For 7 point defects in crystals that contain germanium, density of states near the Fermi level and substitution energy were calculated with LDA, using CP2K. The results are collected below.

```
crystal   crystal structure                      defect  DOS within 0.4 eV of the Fermi level (states/eV per atom)  substitution energy (eV)
SiGe3Sn2               P3m1  Sb-doped, cell of 24 atoms                                                       0.15                     0.679
Si2Ge3Sn               P3m1  Al-doped, cell of 24 atoms                                                       0.12                    -0.001
GeSn                   P3m1   P-doped, cell of 24 atoms                                                       0.18                     0.429
Si2GeSn                P3m1   C-doped, cell of 32 atoms                                                       0.07                     1.643
Ge2Sn                  P3m1  In-doped, cell of 24 atoms                                                       0.14                     0.248
SiGe2Pb               P-4m2  Bi-doped, cell of 32 atoms                                                       0.15                     0.889
Si3Ge2Sn               P3m1  In-doped, cell of 24 atoms                                                       0.10                     0.299
```

The density of states near the Fermi level ranges from 0.07 states/eV per atom for C-doped Si2GeSn to 0.18 states/eV per atom for P-doped GeSn. Knowing the substitution energy of a crystal in this table says little about its density of states near the Fermi level.

Each defect is neutral. Its energy assumes that atoms are exchanged with the pure elements.